Computed ionisation energy and electron affinity, sheets that contain sulfur

The data set covers 9 sheets that contain sulfur. Their ionisation energy and electron affinity are computed values, from HSEsol calculations run in VASP. Before these calculations, all geometries had been optimised using PBE.

| crystal | ionisation energy (eV) | electron affinity (eV) |
|---|---|---|
| Pb2SO | 4.8 | 2.7 |
| WS2 | 6.2 | 3.8 |
| WMo2S6 | 6.3 | 4.2 |
| MnPS3 | 6.3 | 4.5 |
| CrS2 | 6.4 | 4.9 |
| MoS2 | 6.4 | 4.2 |
| SnSeS | 6.8 | 5.2 |
| GaInS2 | 6.9 | 4.2 |
| GeSnS4 | 7.2 | 5.4 |

There is a broad tendency for a larger electron affinity to go with a higher ionisation energy. One counter-example is CrS2, whose electron affinity of 4.9 eV is larger than the 4.2 eV of GaInS2. Even so, its ionisation energy is lower, at 6.4 eV compared with 6.9 eV. GeSnS4 has the largest electron affinity of all entries, at 5.4 eV. At the other end is Pb2SO, with 2.7 eV.